The minimum direct gaps given here for 12 crystals of space group I-4 are computed values. They come from PBEsol calculations carried out with GPAW. The atomic positions and cell shapes were taken from a prior PBE relaxation. Unlike the other columns, the mean atomic mass is not computed. It is fixed by the composition.

```
crystal     minimum direct gap (eV)  mean atomic mass (u)
MgZnCd2Te4                     1.00                 103.1
MgZnCd2Se4                     1.00                  78.8
Hf5SiN8                        1.77                  73.8
AlGa4As5                       0.48                  68.0
BaSrSnPbO6                     0.49                  64.7
ZrHfSn2O8                      2.93                  52.9
CaTiSnPbO6                     2.45                  51.0
ZrHfTi2O8                      3.27                  41.1
SrCaTiSnO6                     2.84                  39.0
HfSi5N8                        3.31                  30.8
ScPO4                          5.31                  23.3
Si5GeN8                        3.62                  23.2
```

The minimum direct gap of ScPO4 is the largest in this set, at 5.31 eV. At the other end, AlGa4As5 has a minimum direct gap of 0.48 eV. In this table, the minimum direct gap mostly falls as the mean atomic mass rises. A few crystals may depart from this. MgZnCd2Te4 and AlGa4As5 run against this trend. MgZnCd2Te4 has the higher mean atomic mass (103.1 u against 68.0 u). Yet its minimum direct gap is larger, at 1.00 eV against 0.48 eV.